### Crystals of three elements compared by formation energy, net spin moment per atom and density

This table brings together 7 crystals of three elements and their formation energy, net spin moment per atom and density. The numbers come from PBEsol calculations run in the unnamed plane-wave code. The mean atomic mass is included for reference and follows from the formula alone.

| crystal | formation energy (eV/atom) | mean atomic mass (u) | net moment per atom (μB) | density (g/cm³) |
|---|---|---|---|---|
| Co3Cu3Sb2 (P4mm) | 0.099 | 76.4 | 0.31 | 9.688 |
| HfCr4C5 (R-3m) | −0.066 | 44.7 | 0.44 | 8.204 |
| FeMoGe (P-62m) | −0.106 | 74.8 | 0.63 | 9.321 |
| Mn2CrS3 (C2/m) | −0.614 | 43.0 | 0.11 | 5.322 |
| TmInAu2 (Heusler) | −0.659 | 169.4 | 0.35 | 13.804 |
| MgCoO2 (Pmn2_1) | −1.565 | 28.8 | 0.75 | 3.965 |
| Nb2Cu3O8 (P-1) | −1.668 | 38.8 | 0.21 | 5.640 |

If you sort the crystals by density, the mean atomic mass generally climbs along with it, if not at every single step. Not every crystal fits, though. Nb2Cu3O8 has a higher density than Mn2CrS3 (5.640 g/cm³ against 5.322 g/cm³), yet a lower mean atomic mass (38.8 u against 43.0 u). Although the atoms of Mn2CrS3 are heavier than those of Nb2Cu3O8, Mn2CrS3 is the less dense of the two. This is because each atom occupies more space, 13.42 Å³ compared with 11.42 Å³. Density is mean atomic mass over volume per atom, so the volume wins out here. The density ranges from 3.965 g/cm³ for MgCoO2 up to 13.804 g/cm³ for TmInAu2.